Net spin moment per atom, ionisation energy and electron affinity of films that contain vanadium

Take 8 films that contain vanadium. Their net spin moment per atom, ionisation energy and electron affinity were worked out with r2SCAN in the unnamed code, and that is what the table shows. The geometries used here come from an earlier relaxation with PBEsol.

```
crystal               crystal structure                     film  net moment per atom (μB)  ionisation energy (eV)  electron affinity (eV)
TiVO4(100)                      P-42_1m                    9.1 Å                      0.17                   5.772                     5.4
ZrVSe4(010)                          Pc                    6.3 Å                      0.17                   5.664                     5.5
Hf2VSi3C6(11-20)                      –   10 Å, V at the surface                      0.08                   4.746                     4.2
HfVO4(001)                       P2_1/c                   15.3 Å                      0.17                   4.466                     4.3
NbVO4(100)                         Imm2                    7.9 Å                      0.33                   4.410                     4.2
Li10V3Al5Co2O20(100)                  –  10 Å, Co at the surface                      0.25                   3.916                     3.8
VTl2CS(11-20)                     P-6m2                    3.5 Å                      0.20                   3.715                     3.0
Li2VAlO4(100)                         –   10 Å, V at the surface                      0.25                   3.074                     2.2
```

NbVO4(100) comes out with the largest net spin moment per atom in the table, 0.33 μB, while Hf2VSi3C6(11-20) has the smallest, 0.08 μB. Looking across the table, a higher ionisation energy tends to come with a smaller net spin moment per atom.

The tendency does not hold for every pair. TiVO4(100) has the higher ionisation energy (5.772 eV against 4.746 eV for Hf2VSi3C6(11-20)), yet its net spin moment per atom of 0.17 μB is larger than that of Hf2VSi3C6(11-20), at 0.08 μB. HfVO4(001) and NbVO4(100) have nearly the same ionisation energy, 4.466 eV and 4.410 eV, yet their net spin moments per atom are clearly apart, at 0.17 μB and 0.33 μB. Of the crystals here, 5 contain oxygen. Their mean net spin moment per atom is 0.23 μB, against 0.15 μB for the others.